## Films with (11-20) faces that contain nitrogen: ionisation energy and minimum direct gap

We ran HSE06 calculations in VASP on 11 films with (11-20) faces that contain nitrogen, and what you see in the table are the resulting ionisation energy and minimum direct gap. Just so it's clear, the relaxation of the structures was done earlier, with PBEsol.

```json
[
  {"crystal": "MgTiIn2N4(11-20)", "crystal structure": "P-6m2", "film": "8.8 Å", "ionisation energy (eV)": 4.9, "minimum direct gap (eV)": 1.27},
  {"crystal": "AlGaPN(11-20)", "crystal structure": "P3m1", "film": "6.9 Å", "ionisation energy (eV)": 5.7, "minimum direct gap (eV)": 2.39},
  {"crystal": "YScIn2N4(11-20)", "crystal structure": "–", "film": "7 Å, Y at the surface", "ionisation energy (eV)": 4.8, "minimum direct gap (eV)": 2.20},
  {"crystal": "MgGeN2(11-20)", "crystal structure": "P3m1", "film": "4.8 Å", "ionisation energy (eV)": 6.0, "minimum direct gap (eV)": 1.99},
  {"crystal": "YAl2InN4(11-20)", "crystal structure": "R3m", "film": "7.8 Å", "ionisation energy (eV)": 4.5, "minimum direct gap (eV)": 1.75},
  {"crystal": "BN(11-20)", "crystal structure": "wurtzite", "film": "7.6 Å", "ionisation energy (eV)": 7.5, "minimum direct gap (eV)": 5.69},
  {"crystal": "BaHfN2(11-20)", "crystal structure": "R3m", "film": "5.5 Å", "ionisation energy (eV)": 3.3, "minimum direct gap (eV)": 0.98},
  {"crystal": "AlN(11-20)", "crystal structure": "wurtzite", "film": "9.3 Å", "ionisation energy (eV)": 6.7, "minimum direct gap (eV)": 4.24},
  {"crystal": "AlBN2(11-20)", "crystal structure": "P3m1", "film": "5.7 Å", "ionisation energy (eV)": 5.9, "minimum direct gap (eV)": 3.50},
  {"crystal": "Y2Al5In3N10(11-20)", "crystal structure": "–", "film": "8 Å, Y at the surface", "ionisation energy (eV)": 4.3, "minimum direct gap (eV)": 2.41},
  {"crystal": "Al3P2N(11-20)", "crystal structure": "P3m1", "film": "7.2 Å", "ionisation energy (eV)": 6.0, "minimum direct gap (eV)": 2.53}
]
```

The minimum direct gap spans from 0.98 eV for BaHfN2(11-20) up to 5.69 eV for BN(11-20). So minimum direct gap and ionisation energy tend to rise together, and a larger minimum direct gap generally means a higher ionisation energy. If you compare Y2Al5In3N10(11-20) with MgTiIn2N4(11-20), it goes against the trend. Y2Al5In3N10(11-20) has the larger minimum direct gap (2.41 eV against 1.27 eV), and still its ionisation energy (4.3 eV) is lower than that of MgTiIn2N4(11-20) (4.9 eV).